Table contents: band gap, electron affinity and ionisation energy of 6 films that contain lithium, from MS2 calculations performed with GPAW 26.7.0. All structures had been relaxed with r2SCAN prior to these calculations.

```
crystal          crystal structure    film  band gap (eV)  electron affinity (eV)  ionisation energy (eV)
LiGaSe2(110)                 I-42d  10.4 Å          2.829                   3.416                     6.2
Ba2Li2CS(11-20)              P-6m2   8.3 Å          0.275                   2.018                     2.3
Li4PH(001)                  I4_1/a  12.1 Å          1.650                   1.806                     3.5
Li2Se(110)            antifluorite   4.3 Å          3.640                   1.720                     5.4
LiCl(110)                rock salt   5.4 Å          5.118                   1.457                     6.6
Li2O(111)             antifluorite   5.3 Å          2.995                   0.944                     3.9
```

Among the listed crystals, electron affinity is largest for LiGaSe2(110) (3.416 eV) and smallest for Li2O(111) (0.944 eV). The data show a general trend of electron affinity falling with increasing band gap. LiGaSe2(110) deviates from this trend: its band gap (2.829 eV) exceeds that of Ba2Li2CS(11-20) (0.275 eV), yet its electron affinity (3.416 eV) is larger than that of Ba2Li2CS(11-20) (2.018 eV).